Crystals with the cubic perovskite structure: band gaps

We calculated band gaps for 9 crystals with the cubic perovskite structure. The method was TPSS. The program was Quantum ESPRESSO. The results are listed below. Geometries were taken from an r2SCAN relaxation done beforehand. The column of mean atomic mass comes from the chemical formula alone.

| crystal | band gap (eV) | mean atomic mass (u) |
|---|---|---|
| CsCdBr3 | 1.0 | 97.01 |
| CsCaBr3 | 4.8 | 82.54 |
| KHgCl3 | 0.0 | 69.21 |
| BaTiS3 | 0.0 | 56.28 |
| BaNbO3 | 0.0 | 55.65 |
| BaZrO3 | 3.4 | 55.31 |
| KTaO3 | 2.3 | 53.61 |
| BaTiO3 | 2.0 | 46.64 |
| SrNbO3 | 0.0 | 45.70 |

Sorting by mean atomic mass gives no clear order in band gap. BaTiS3 and BaZrO3 have nearly the same mean atomic mass, 56.28 u and 55.31 u. Their band gaps differ clearly, at 0.0 eV and 3.4 eV.